# Computed values for point defects in crystals that contain tin: maximum shift of a host atom, defect formation energy and outward shift of the neighbours

The table below lists the maximum shift of a host atom, defect formation energy and outward shift of the neighbours of 7 point defects in crystals that contain tin, all calculated with PET-OMat-S+D3(BJ) in UPET.

| crystal | crystal structure | defect | max. shift of a host atom (Å) | defect formation energy (eV) | mean outward shift of neighbours (Å) |
|---|---|---|---|---|---|
| SnSe2 | CdI2 type | Sn vacancy, −1% biaxial strain in the (0001) plane, cell of 26 atoms | 0.95 | 1.776 | -0.126 |
| Sn2Se3S | Pm | Sn-on-Se antisite (site 2 of 3), cell of 24 atoms | 0.67 | 0.912 | 0.040 |
| SiSnC2 | P3m1 | C vacancy (next to 3 Si and 1 Sn), cell of 31 atoms | 0.44 | 2.568 | 0.251 |
| SiGeSnN4 | Cm | Ge vacancy (6-fold site), cell of 27 atoms | 0.27 | 6.303 | 0.084 |
| CdSnO3 | R32 | Sn vacancy, cell of 29 atoms | 0.24 | 10.587 | 0.191 |
| Zn2GeSnO6 | R3 | Ge-on-Zn antisite (site 2 of 2), cell of 40 atoms | 0.14 | 1.906 | 0.134 |
| ZnSnN2 | R3m | N vacancy (next to 3 Sn and 1 Zn), cell of 27 atoms | 0.12 | 1.265 | -0.063 |

The values of outward shift of the neighbours span the interval between the Sn vacancy in SnSe2, at -0.126 Å, and the C vacancy in SiSnC2, at 0.251 Å. Crystals with a larger outward shift of the neighbours tend to have a higher defect formation energy as well, although the relation is not strict. The comparison of the Sn-on-Se antisite in Sn2Se3S with the Sn vacancy in SnSe2 runs against this pattern. Although the Sn-on-Se antisite in Sn2Se3S has a larger outward shift of the neighbours (0.040 Å versus -0.126 Å), its defect formation energy of 0.912 eV is lower than that of the Sn vacancy in SnSe2 (1.776 eV).